**Crystals of space group Pm-3m compared by density, transverse speed of sound, density of states near the Fermi level and maximum zone-centre phonon frequency without LO shift**

The table lists 13 crystals of space group Pm-3m with their density, transverse speed of sound, density of states near the Fermi level and maximum zone-centre phonon frequency without LO shift. We calculate all values with PBE in VASP.

```
crystal  density (g/cm³)  transverse speed of sound (km/s)  DOS within 0.2 eV of the Fermi level (states/eV per atom)  max. phonon at Γ, no LO shift (cm⁻¹)
Ti4C3N              5.01                               6.2                                                        0.2                                   590
Sc3AlC              3.14                               5.2                                                        0.2                                   450
Ti3TaC4             7.38                               5.1                                                        0.2                                   633
Sc3HfN4             6.67                               5.1                                                        0.1                                   526
ZrRu3C              9.86                               4.0                                                        0.3                                   511
TiGa3N4             6.52                               4.0                                                        0.3                                   532
ScRu3C              8.83                               4.0                                                        0.7                                   523
LiCo3C              6.31                               3.8                                                        1.0                                   642
Ru3GaC              9.83                               3.6                                                        1.0                                   534
AlNi3C              6.65                               3.4                                                        0.4                                   633
Ca3GeAs             2.67                               2.7                                                        0.9                                   304
Zn4Se3S             5.89                               2.4                                                        0.3                                   177
La3InSi             5.02                               2.0                                                        1.1                                   271
```

The table shows a trend. The transverse speed of sound is usually lower in crystals whose density of states near the Fermi level is higher. Zn4Se3S has a density of states near the Fermi level of 0.3 states/eV per atom and a transverse speed of sound of 2.4 km/s. LiCo3C has a higher density of states near the Fermi level, 1.0 states/eV per atom. Its transverse speed of sound, 3.8 km/s, is nonetheless higher. This pair goes against the trend. Group the crystals. Those that contain nitrogen (3 of them) average 5.1 km/s in transverse speed of sound. The remaining ones average 3.6 km/s. The transverse speed of sound ranges from 2.0 km/s for La3InSi to 6.2 km/s for Ti4C3N.